### Calculated band gap and electron affinity of films with (10-10) faces

This table holds the band gap and electron affinity that I calculated for 9 films with (10-10) faces. The calculations were done with HSE06@PBE in GPAW. The geometries had been relaxed with PBE before I ran these calculations.

| crystal | crystal structure | film | band gap (eV) | electron affinity (eV) |
|---|---|---|---|---|
| BN(10-10) | wurtzite | 11.1 Å | 5.295 | 2.0 |
| Cs2BrCl(10-10) | R-3m | 7.4 Å | 4.702 | 1.2 |
| K2PtF6(10-10) | P-3m1 | 5.1 Å | 4.564 | 2.6 |
| AlGa5N6(10-10) | P31m | 9.6 Å | 3.151 | 3.6 |
| ZnO(10-10) | wurtzite | 8.5 Å | 2.642 | 4.7 |
| CaLiAs(10-10) | P-62m | 18.6 Å | 1.455 | 1.9 |
| HgTe(10-10) | P3_221 | 15.1 Å | 1.381 | 4.1 |
| Al3Ga3Sb3As2P(10-10) | P31m | 12.5 Å | 1.143 | 3.9 |
| Si5PbC6(10-10) | P31m | 4.8 Å | 0.840 | 5.0 |

In most cases a larger electron affinity goes along with a smaller band gap. An exception is K2PtF6(10-10): its electron affinity (2.6 eV) is larger than that of CaLiAs(10-10) (1.9 eV), yet its band gap (4.564 eV) is larger than that of CaLiAs(10-10) (1.455 eV). I also find the tendency broken by ZnO(10-10) and Al3Ga3Sb3As2P(10-10). The electron affinity of ZnO(10-10) is larger, 4.7 eV compared with 3.9 eV, but its band gap of 2.642 eV is larger than the 1.143 eV of Al3Ga3Sb3As2P(10-10). I find the largest band gap for BN(10-10) (5.295 eV) and the smallest for Si5PbC6(10-10) (0.840 eV).